Listed here are the band gap and effective hole mass of 11 crystals that contain yttrium, as obtained from LDA calculations run in GPAW 26.7.0.

<table>
<tr><th>crystal</th><th>structure</th><th>band gap (eV)</th><th>hole mass (mₑ)</th></tr>
<tr><td>LaYSe3</td><td>P3m1</td><td>1.490</td><td>0.295</td></tr>
<tr><td>YAlO3</td><td>R-3</td><td>4.727</td><td>1.608</td></tr>
<tr><td>Y5GaN6</td><td>P-6m2</td><td>1.052</td><td>0.325</td></tr>
<tr><td>LiYSe2</td><td>R-3m</td><td>1.218</td><td>0.582</td></tr>
<tr><td>LuY2ScO6</td><td>P-6m2</td><td>2.988</td><td>1.090</td></tr>
<tr><td>LaYAl2O6</td><td>R32</td><td>4.542</td><td>0.971</td></tr>
<tr><td>LuY3Pt4Sb4</td><td>P-43m</td><td>0.388</td><td>0.108</td></tr>
<tr><td>YAlO3</td><td>cubic perovskite</td><td>2.823</td><td>0.725</td></tr>
<tr><td>La2YAlO6</td><td>R-3</td><td>4.332</td><td>1.412</td></tr>
<tr><td>YGaP2</td><td>P3m1</td><td>0.734</td><td>1.248</td></tr>
<tr><td>Y2Se3</td><td>P-3m1</td><td>0.931</td><td>0.247</td></tr>
</table>

In most cases, the crystals with a larger effective hole mass are also those with a larger band gap. Compare YGaP2 with LaYSe3. The effective hole mass of YGaP2 is larger (1.248 mₑ against 0.295 mₑ), while its band gap is smaller (0.734 eV against 1.490 eV), contrary to the tendency. Of the crystals in the table, YAlO3 (R-3) has the largest effective hole mass (1.608 mₑ) and LuY3Pt4Sb4 the smallest (0.108 mₑ).